## Results for crystals of space group I4/mmm: minimum direct gap and density

The table lists the minimum direct gap and density of 19 crystals of space group I4/mmm, calculated with r2SCAN in VASP 6.6.1.

| crystal | minimum direct gap (eV) | density (g/cm³) |
|---|---|---|
| Na6SeS2 | 2.9 | 2.17 |
| MgC2 | 3.8 | 2.20 |
| Ca2ZnP2 | 1.5 | 2.65 |
| Rb2K2Br2O | 1.3 | 3.03 |
| ScAg3Cl4F2 | 3.2 | 3.24 |
| K2MgI4 | 3.5 | 3.44 |
| Cs2Rb2Br2O | 0.7 | 3.54 |
| Rb2Li2Br2O | 2.5 | 3.55 |
| Ca2ZnCl2O2 | 3.7 | 3.59 |
| Mg4CBr4 | 1.5 | 3.98 |
| KAgO | 2.0 | 4.10 |
| K2La2Si3O10 | 4.1 | 5.09 |
| Ca2HfO4 | 4.4 | 5.44 |
| Ca2PbO4 | 2.3 | 5.49 |
| Ba3In2O6 | 1.9 | 6.39 |
| Sr2HgN2 | 1.2 | 6.58 |
| Ba3Sn2O7 | 2.9 | 6.82 |
| MgPb2TeSe2 | 1.4 | 7.06 |
| Cd4CF4 | 2.1 | 7.28 |

The density and the minimum direct gap show no clear relation in this table. Ca2HfO4 has the largest minimum direct gap in the table at 4.4 eV, while Cs2Rb2Br2O has the smallest at 0.7 eV. Cs2Rb2Br2O and Rb2Li2Br2O have nearly the same density (3.54 g/cm³ and 3.55 g/cm³) but clearly different minimum direct gaps (0.7 eV and 2.5 eV). For the 4 crystals that contain bromine, the minimum direct gap averages 1.5 eV, compared with 2.7 eV for the rest.